For each of the 17 point defects in crystals that contain arsenic below, the outward shift of the neighbours, maximum shift of a host atom and defect formation energy were calculated with SevenNet-0, using SevenNet.

```
crystal	crystal structure	defect	mean outward shift of neighbours (Å)	max. shift of a host atom (Å)	defect formation energy (eV)
In4AsP2N	R3m	P-on-N antisite, cell of 32 atoms	0.282	0.31	-1.6
In4SbAs2P	P3m1	As-on-Sb antisite, cell of 32 atoms	-0.123	0.18	-0.3
Ga2AsP	P3m1	P-on-As antisite (site 1 of 3), cell of 36 atoms	-0.068	0.08	-0.2
In2AsP	R3m	P-on-As antisite, cell of 28 atoms	-0.070	0.08	0.0
Al5Ga3As8	P3m1	Ga-on-Al antisite (site 5 of 5), cell of 48 atoms	0.016	0.02	0.3
In4AsP3	R-3m	P-on-In antisite (next to 6 P), cell of 32 atoms	-0.060	0.35	0.4
Ta2Nb4AsP5	Cm	As-on-P antisite (site 2 of 5), cell of 36 atoms	0.077	0.09	0.8
Na3As	P6_3/mmc	Na-on-As antisite, cell of 24 atoms	0.168	0.20	1.1
ZrCuSiAs	P4/nmm	Si-on-Cu antisite, cell of 32 atoms	-0.011	0.07	1.1
In6Sb2AsP3	P3m1	Sb vacancy (site 2 of 2), cell of 35 atoms	-0.462	0.52	1.2
Ga4SbAs2P	Pm	Ga vacancy (next to 3 As and 1 Sb), −2.4% biaxial strain in the (001) plane, cell of 31 atoms	-0.341	0.38	1.5
Ga2In3As5	R3m	In vacancy (site 2 of 3), cell of 29 atoms	-0.358	0.36	1.9
GaAs	zinc blende	Ga vacancy, cell of 31 atoms	-0.288	0.29	1.9
ZnGeAsP	R3m	Zn vacancy, cell of 27 atoms	-0.288	0.32	2.2
Al8GaInAs10	Cm	Al vacancy (site 3 of 8), cell of 39 atoms	-0.241	0.27	2.4
Al6Sb3As2P	P31m	As vacancy, cell of 35 atoms	-0.502	1.83	2.6
GaAl3As4	Pm	As vacancy (site 7 of 8), cell of 31 atoms	-0.358	0.64	3.5
```

The P-on-N antisite in In4AsP2N has the largest outward shift of the neighbours in the table, at 0.282 Å, while the As vacancy in Al6Sb3As2P has the smallest, at -0.502 Å. There is a broad tendency for the maximum shift of a host atom to fall as the outward shift of the neighbours rises, with some exceptions. The P-on-N antisite in In4AsP2N and the P-on-As antisite in In2AsP run against this trend. The outward shift of the neighbours of the P-on-N antisite in In4AsP2N is larger (0.282 Å versus -0.070 Å), while its maximum shift of a host atom is larger (0.31 Å versus 0.08 Å). Comparing the P-on-In antisite in In4AsP3 with the Al vacancy in Al8GaInAs10 gives a further exception. Although the outward shift of the neighbours is larger for the P-on-In antisite in In4AsP3 (-0.060 Å) than for the Al vacancy in Al8GaInAs10 (-0.241 Å), the maximum shift of a host atom of the P-on-In antisite in In4AsP3 (0.35 Å) is larger than that of the Al vacancy in Al8GaInAs10 (0.27 Å).

The defects are neutral, and their energies are for atoms exchanged with the pure elements.